None of the values in this table are measured. The elastic constant C33, longitudinal speed of sound, elastic constant C11 and elastic constant C13 of these 15 crystals of space group I4_1/amd come from PBEsol calculations carried out in VASP 6.6.1.

| crystal | C33 (GPa) | longitudinal speed of sound (km/s) | C11 (GPa) | C13 (GPa) |
|---|---|---|---|---|
| ScPO4 | 403 | 8.7 | 291 | 120.1 |
| SnSiO4 | 441 | 7.7 | 368 | 144.9 |
| ZrTiO4 | 371 | 7.7 | 334 | 135.8 |
| MgZnO2 | 262 | 7.5 | 276 | 128.0 |
| HfSiO4 | 492 | 7.4 | 441 | 152.9 |
| YPO4 | 364 | 7.4 | 271 | 97.7 |
| HfGeO4 | 464 | 6.7 | 385 | 143.9 |
| ZrSiS4 | 228 | 6.6 | 150 | 60.8 |
| ScSbO4 | 304 | 6.3 | 224 | 109.1 |
| LaPO4 | 315 | 6.1 | 215 | 91.8 |
| LuInN2 | 320 | 5.6 | 302 | 126.1 |
| LaSi2 | 139 | 5.2 | 122 | 76.5 |
| BaLi4N2 | 124 | 5.1 | 118 | 23.6 |
| BaCu2O2 | 168 | 4.2 | 106 | 68.1 |
| AuF | 43 | 2.0 | 30 | 23.9 |

Of all the crystals listed, ScPO4 has the highest longitudinal speed of sound (8.7 km/s) and AuF the lowest (2.0 km/s). You will see that elastic constant C33 and longitudinal speed of sound tend to rise together: where the elastic constant C33 is higher, the longitudinal speed of sound is mostly higher as well. The tendency does not hold everywhere. Take HfSiO4 and ScPO4: HfSiO4 has the higher elastic constant C33, 492 GPa against 403 GPa, but its longitudinal speed of sound of 7.4 km/s is lower than the 8.7 km/s of ScPO4. HfGeO4 and ZrTiO4 likewise do not follow the tendency. With 464 GPa, HfGeO4 has the higher elastic constant C33 (compared with 371 GPa for ZrTiO4), but the longitudinal speed of sound of HfGeO4 is lower, 6.7 km/s as opposed to 7.7 km/s. Going down a group changes one element at a time in ScPO4 8.7 km/s, YPO4 7.4 km/s, LaPO4 6.1 km/s, and the longitudinal speed of sound decreases at every step. If we split the table, the 10 crystals that contain oxygen average 7.0 km/s in longitudinal speed of sound, and the rest average 4.9 km/s.